### Work function, surface energy and mean nearest-neighbour distance for a set of films with (110) faces

With PBE in the unnamed code, the work function, surface energy and mean nearest-neighbour distance were calculated for 12 films with (110) faces. The table collects the results.

| crystal | crystal structure | film | work function (eV) | surface energy (J/m²) | mean nearest-neighbour distance (Å) |
|---|---|---|---|---|---|
| CuSn4(110) | Ccce | 11.3 Å | 4.13 | 0.4 | 2.7024 |
| Li2PtSb(110) | F-43m | 4.5 Å | 3.67 | 0.6 | 2.5936 |
| NiCuAgSn(110) | F-43m | 6.7 Å | 4.57 | 0.9 | 2.6494 |
| Y2ZnPt(110) | P4/mmm | 10.1 Å | 3.35 | 1.0 | 2.9207 |
| YPtSb(110) | half-Heusler | 9.2 Å | 3.57 | 1.1 | 2.7708 |
| CeS(110) | rock salt | 16.1 Å | 2.44 | 1.2 | 2.8154 |
| IrO2(110) | rutile | 12.8 Å | 6.01 | 1.5 | 1.9715 |
| NbRuSb(110) | half-Heusler | 4.4 Å | 4.17 | 1.7 | 2.4674 |
| HfO2(110) | P4_2/mnm | 3.5 Å | 5.84 | 2.0 | 2.0560 |
| LaB5C(110) | P4mm | 11.8 Å | 4.52 | 2.0 | 1.8124 |
| TiTa3(110) | Fm-3m | 7.0 Å | 4.73 | 2.2 | 2.7758 |
| AlCo(110) | CsCl type | 6.0 Å | 4.81 | 2.2 | 2.4411 |

Sorting by work function brings out a trend: the mean nearest-neighbour distance is mostly smaller where the work function is larger, even if not in every case. Against this tendency, TiTa3(110) has a larger work function than Li2PtSb(110) (4.73 eV against 3.67 eV) but a larger mean nearest-neighbour distance (2.7758 Å against 2.5936 Å).